## Table of density, volume per atom, band gap and formation energy for crystals of space group Cm that contain arsenic

The table below lists the density, volume per atom, band gap and formation energy of 15 crystals of space group Cm that contain arsenic, all of which I calculated with LDA in GPAW. These results do not show that each crystal can be made. Some of them exist only on paper.

```
crystal       density (g/cm³)  volume per atom (Å³)  band gap (eV)  formation energy (eV/atom)
Al3Ga2As2P3               3.7                 20.96           1.21                       -0.47
B4As3P                    4.9                 12.78           0.97                       -0.12
AlGa4As5                  5.1                 22.34           0.74                       -0.34
Ba2Mg4BiAs3               4.9                 27.31           0.57                       -0.88
Mg6BiAs3                  4.4                 22.00           0.49                       -0.52
AlGa2InAs4                5.1                 23.48           0.48                       -0.32
AlGa2In2BAs6              5.4                 22.06           0.34                       -0.16
AlGa2In2As5               5.3                 24.17           0.32                       -0.29
AlGa3In2As6               5.3                 23.89           0.23                       -0.29
AlIn2B3As6                5.4                 18.78           0.00                        0.08
AlIn3B2As6                5.5                 21.26           0.00                        0.06
TaWMoAsP2                11.1                 14.91           0.00                       -0.60
Ta2W2Mo2As5P             11.7                 15.70           0.00                       -0.36
TaNbAsP                   9.9                 15.98           0.00                       -0.89
TaReWAsP2                12.9                 14.73           0.00                       -0.41
```

Crystals with a larger band gap mostly have a lower density, though this is a tendency and not a strict rule. An example that breaks the pattern is AlGa4As5 compared with Mg6BiAs3. Its band gap (0.74 eV) is larger than that of Mg6BiAs3 (0.49 eV), and still its density (5.1 g/cm³) is higher than the 4.4 g/cm³ of Mg6BiAs3.